The table lists the elastic constant C44, elastic constant C13 and elastic constant C11 of 7 crystals of space group P3m1. All values were calculated with PBEsol in the unnamed code.

\begin{tabular}{lrrr}
\hline
crystal & C44 (GPa) & C13 (GPa) & C11 (GPa) \\
\hline
SrCdSnH2 & 30 & 21 & 98.68 \\
Hg4TeSe3 & 11 & 34 & 66.61 \\
Zn4TeSe3 & 22 & 35 & 97.46 \\
Cd4TeSe3 & 12 & 35 & 67.86 \\
MgZnHgO3 & 18 & 84 & 146.36 \\
Sc3GaIn2N6 & 63 & 122 & 228.96 \\
HfTa2SiC4 & 50 & 152 & 305.83 \\
\hline
\end{tabular}

Where the elastic constant C44 is higher, the elastic constant C11 is mostly higher too. Check SrCdSnH2 and MgZnHgO3 for yourself. SrCdSnH2 has the higher elastic constant C44 (30 GPa, against 18 GPa for MgZnHgO3), yet its elastic constant C11 (98.68 GPa) is lower than that of MgZnHgO3 (146.36 GPa).

The elastic constant C44 is highest for Sc3GaIn2N6 and lowest for Hg4TeSe3. The values are 63 GPa and 11 GPa. Consider Zn4TeSe3 22 GPa, Cd4TeSe3 12 GPa, Hg4TeSe3 11 GPa. Only one element changes, moving down a group. Each step lowers the elastic constant C44.